Minimum optical phonon frequency and minimum direct gap across crystals of space group I4/mmm

Each row is one of 14 crystals of space group I4/mmm, with its calculated minimum optical phonon frequency and minimum direct gap. The method was r2SCAN, and the program was VASP 6.6.1.

```
crystal   min. optical phonon at Γ (cm⁻¹)  minimum direct gap (eV)
Sr2ZrO4                                33                    3.888
Y2TeO2                                 66                    2.768
Hf2N2O                                172                    2.703
K6SeS2                                 58                    2.668
SiPb2O4                               -79                    2.531
Sr4P2O                                 57                    1.632
Sr4As2O                                54                    1.613
Ca4Sb2O                                80                    1.540
Cu2CN2                                 30                    1.311
Y2Ga3N5                              -305                    0.918
BaCu2S2                                78                    0.749
Y2Al3N5                              -301                    0.741
Pb3Te2Se                              -49                    0.735
BaBe2As2                               82                    0.534
```

The minimum optical phonon frequency does not follow the minimum direct gap in any clear way. Sr2ZrO4 has the largest minimum direct gap in the table, 3.888 eV. BaBe2As2 has the smallest minimum direct gap, 0.534 eV. The minimum direct gap of Y2Al3N5 is 0.741 eV, that of Pb3Te2Se is 0.735 eV, nearly the same. The minimum optical phonon frequency is -301 cm⁻¹ for Y2Al3N5 but -49 cm⁻¹ for Pb3Te2Se. Averaged over the 7 crystals that contain oxygen, the minimum direct gap is 2.382 eV. Over all other crystals it is 1.094 eV.

The table lists imaginary frequencies as negative numbers. A structure with such a mode is not stable as given.